Below are 12 crystals that contain nickel with their volume per atom, density and net spin moment per atom. The values come from calculations with r2SCAN, run in the unnamed plane-wave code. The mean atomic mass needs no calculation. The formula alone fixes it.

| crystal | structure | volume per atom (Å³) | density (g/cm³) | net moment per atom (μB) | mean atomic mass (u) |
|---|---|---|---|---|---|
| Co3Ni2Pt | I4_1/amd | 11.57 | 11.700 | 1.27 | 82 |
| Fe2Co3Ni2Pt | Pmmm | 11.62 | 10.739 | 1.63 | 75 |
| CoNi2Cu2 | R3m | 10.91 | 9.236 | 0.59 | 61 |
| Fe2Co3Ni2Pd | Pmmm | 11.55 | 9.207 | 1.62 | 64 |
| HoNiSb | half-Heusler | 21.16 | 9.034 | 1.28 | 115 |
| MnNi2Sb | Heusler | 13.70 | 8.913 | 1.08 | 74 |
| GdNiSb | half-Heusler | 21.59 | 8.658 | 2.33 | 113 |
| MnFeCoNi | P4mm | 11.92 | 7.952 | 2.37 | 57 |
| AlNi3 | Cu3Au type | 10.96 | 7.691 | 0.22 | 51 |
| TiNi4PbO8 | F-43m | 10.98 | 6.674 | 0.57 | 44 |
| Mn6AlNi | Pm-3 | 14.46 | 5.961 | 2.82 | 52 |
| ZrNiF6 | Fm-3m | 15.98 | 3.427 | 0.25 | 33 |

Co3Ni2Pt has the highest density in the table, 11.700 g/cm³. ZrNiF6 has the lowest density, 3.427 g/cm³. A higher density goes with a higher mean atomic mass in most cases here. CoNi2Cu2 and GdNiSb go against this. The density of CoNi2Cu2 is higher, 9.236 g/cm³ against 8.658 g/cm³. Yet its mean atomic mass is lower, 61 u against 113 u. Although its atoms are heavier, GdNiSb is less dense than CoNi2Cu2. The volume per atom decides this. It is 21.59 Å³ for GdNiSb and 10.91 Å³ for CoNi2Cu2. Density equals mean atomic mass over volume per atom. Fe2Co3Ni2Pt against HoNiSb is a further exception. For Fe2Co3Ni2Pt the density is 10.739 g/cm³, for HoNiSb it is 9.034 g/cm³, so Fe2Co3Ni2Pt has the higher density. The mean atomic mass of Fe2Co3Ni2Pt is 75 u, which is lower than 115 u. The lower density of HoNiSb comes from the room its atoms take. Its volume per atom is 21.16 Å³, against 11.62 Å³ for Fe2Co3Ni2Pt. This outweighs the heavier atoms of HoNiSb. Density is mean atomic mass divided by volume per atom. The table can be split by whether the crystals contain cobalt. The 5 that do have a mean density of 9.767 g/cm³. The others have a mean of 7.194 g/cm³. Fe2Co3Ni2Pd and HoNiSb have nearly the same density, 9.207 g/cm³ and 9.034 g/cm³. Their mean atomic mass differs clearly, 64 u against 115 u.